Overview of the effective hole mass and effective electron mass of crystals of space group R-3m that contain nitrogen

The following table contains calculated effective hole mass and effective electron mass for 10 crystals of space group R-3m that contain nitrogen. The calculations were done with LDA in FLEUR. I took the geometries from a prior relaxation with PBEsol. Note on the mean atomic mass: it follows from the formula and does not depend on the calculations.

| crystal | hole mass (mₑ) | electron mass (mₑ) | mean atomic mass (u) |
|---|---|---|---|
| Ba2IN | 1.4 | 0.526 | 103.9 |
| YInN2 | 0.4 | 0.332 | 57.9 |
| ZnGeN2 | 0.6 | 0.453 | 41.5 |
| YScGa2N4 | 0.5 | 0.298 | 41.2 |
| Sc4InN5 | 0.4 | 0.362 | 36.5 |
| ScGaN2 | 0.7 | 0.493 | 35.7 |
| Sc2Al2InN5 | 0.6 | 0.534 | 32.9 |
| MgGeN2 | 0.7 | 0.391 | 31.2 |
| ZnSiN2 | 0.7 | 0.426 | 30.4 |
| ScAlN2 | 0.5 | 0.354 | 25.0 |

Looking at the effective hole masses and effective electron masses together, a larger effective hole mass is mostly accompanied by a larger effective electron mass. The tendency does not hold for MgGeN2 and Sc2Al2InN5. The effective hole mass of MgGeN2 is larger (0.7 mₑ, against 0.6 mₑ for Sc2Al2InN5). Its effective electron mass is smaller (0.391 mₑ, against 0.534 mₑ).